For 9 crystals that contain gallium, the mean nearest-neighbour distance, formation energy and density were calculated with rVV10 using the unnamed plane-wave code, and the results are given in the following table.

\begin{tabular}{lrrr}
\hline
crystal & mean nearest-neighbour distance (Å) & formation energy (eV/atom) & density (g/cm³) \\
\hline
Ga2NCl (P-6m2) & 2.24 & -0.404 & 3.81 \\
ScGaGe2Se5 (P3m1) & 2.71 & -0.671 & 5.09 \\
Ga2BrN (P3m1) & 2.32 & -0.287 & 4.56 \\
Ga4SeS3 (Cm) & 2.39 & -0.697 & 4.07 \\
Ga3GeSbSe7 (P3m1) & 2.69 & -0.335 & 5.49 \\
ZnAlGaSiAs4 (I-4) & 2.44 & -0.289 & 4.37 \\
GaGeSbTe4 (R3m) & 2.92 & -0.032 & 6.10 \\
Al5GaAs3I3 (Cm) & 2.57 & -0.309 & 3.84 \\
Ga4TeSeS2 (P3m1) & 2.48 & -0.548 & 4.49 \\
\hline
\end{tabular}

The mean nearest-neighbour distance ranged from 2.24 Å for Ga2NCl to 2.92 Å for GaGeSbTe4. The density and the mean nearest-neighbour distance generally rose together: a higher density mostly went with a larger mean nearest-neighbour distance. One exception was Ga2BrN, whose density of 4.56 g/cm³ was higher than the 3.84 g/cm³ of Al5GaAs3I3, while its mean nearest-neighbour distance, 2.32 Å, was smaller than that of Al5GaAs3I3, 2.57 Å.